Listed here are 7 aluminium vacancies in crystals that contain arsenic with their defect formation energy, outward shift of the neighbours, maximum gap near the Fermi level and maximum shift of a host atom, calculated with PBE in GPAW.

| crystal | crystal structure | defect | defect formation energy (eV) | mean outward shift of neighbours (Å) | max. gap near the Fermi level (eV) | max. shift of a host atom (Å) |
|---|---|---|---|---|---|---|
| GaAlAs2 | Cm | Al vacancy (site 3 of 3), cell of 23 atoms | 3.63 | −0.08 | 0.40 | 0.1 |
| AlGa2As3 | Pm | Al vacancy (site 2 of 2), cell of 23 atoms | 3.46 | −0.13 | 0.43 | 0.2 |
| Al3Ga4As7 | Cm | Al vacancy (site 1 of 3), cell of 41 atoms | 3.65 | −0.22 | 0.62 | 0.3 |
| AlInAsP | R3m | Al vacancy, cell of 27 atoms | 3.92 | −0.11 | 0.75 | 0.6 |
| Al4GaAs5 | Imm2 | Al vacancy (site 1 of 2), cell of 29 atoms | 3.89 | −0.18 | 0.97 | 0.3 |
| Al8AsP7 | Pmm2 | Al vacancy (site 5 of 6), cell of 31 atoms | 4.20 | 0.39 | 0.99 | 0.9 |
| Al8GaInAs10 | Cm | Al vacancy (site 3 of 8), cell of 39 atoms | 3.88 | −0.13 | 1.00 | 0.2 |

Of all entries, the Al vacancy in Al8AsP7 has the highest defect formation energy (4.20 eV). The Al vacancy in AlGa2As3 has the lowest (3.46 eV). Where the defect formation energy is higher, the maximum shift of a host atom is usually larger too. An exception is the Al vacancy in GaAlAs2. Its defect formation energy is higher than that of the Al vacancy in AlGa2As3 (3.63 eV against 3.46 eV), but its maximum shift of a host atom is smaller: 0.1 Å against 0.2 Å. All defects are neutral, and their energies refer to exchange of atoms with the pure elements.